Point defects in crystals that contain oxygen: maximum shift of a host atom, outward shift of the neighbours and defect formation energy

We calculated the maximum shift of a host atom, outward shift of the neighbours and defect formation energy of 6 point defects in crystals that contain oxygen with vdW-DF-C09, using SIESTA 5.4.2, and collected the results in the table below.

```
crystal	crystal structure	defect	max. shift of a host atom (Å)	mean outward shift of neighbours (Å)	defect formation energy (eV)
GeSn3O8	Pmmm	O vacancy (site 1 of 4), cell of 23 atoms	0.74	-0.1	3.670
Si3SnO8	Cmmm	O vacancy (next to 1 O, 2 Si and 1 Sn), cell of 23 atoms	0.80	-0.2	3.756
Ta2O5	Cmmm	O vacancy (site 2 of 3), cell of 27 atoms	0.20	0.0	2.047
AlInO3	R32	In vacancy, cell of 39 atoms	0.49	0.1	7.488
TaNbO5	Pm	Nb vacancy, cell of 27 atoms	1.43	0.3	15.035
Sr2Pb2SO3	Fmm2	O vacancy (site 1 of 2), cell of 31 atoms	0.40	0.1	3.658
```

Ordering the crystals by rising maximum shift of a host atom puts them roughly in order of rising defect formation energy too. The O vacancy in GeSn3O8 and the In vacancy in AlInO3 go against this. The O vacancy in GeSn3O8 has the larger maximum shift of a host atom (0.74 Å against 0.49 Å), yet its defect formation energy is lower (3.670 eV against 7.488 eV). Of all entries, the Nb vacancy in TaNbO5 has the largest maximum shift of a host atom (1.43 Å) and the O vacancy in Ta2O5 the smallest maximum shift of a host atom (0.20 Å). These energies are for neutral defects, taking the pure elements as the source and sink of atoms.